Results for the mean nearest-neighbour distance and longitudinal speed of sound of crystals of space group R-3m

For 10 crystals of space group R-3m, the mean nearest-neighbour distance and longitudinal speed of sound were computed at the r2SCAN level with GPAW 26.7.0. The values are given in the table.

| crystal | mean nearest-neighbour distance (Å) | longitudinal speed of sound (km/s) |
|---|---|---|
| GaIn3H12 | 1.85 | 4.691 |
| GaP | 2.30 | 6.209 |
| AlNi | 2.49 | 6.647 |
| AlPt | 2.63 | 4.667 |
| ZnAg | 2.78 | 3.918 |
| LaTlS2 | 3.00 | 3.585 |
| YZn | 3.00 | 4.162 |
| Pb2SeS | 3.02 | 3.505 |
| ZrHf | 3.19 | 3.917 |
| Cs4SeS | 3.56 | 2.401 |

The data showed a general tendency for the mean nearest-neighbour distance to be smaller where the longitudinal speed of sound was higher. The tendency did not hold for AlNi compared with GaIn3H12: with a higher longitudinal speed of sound (6.647 km/s against 4.691 km/s), AlNi had a larger mean nearest-neighbour distance, 2.49 Å against 1.85 Å. The extremes of the longitudinal speed of sound were 6.647 km/s for AlNi and 2.401 km/s for Cs4SeS.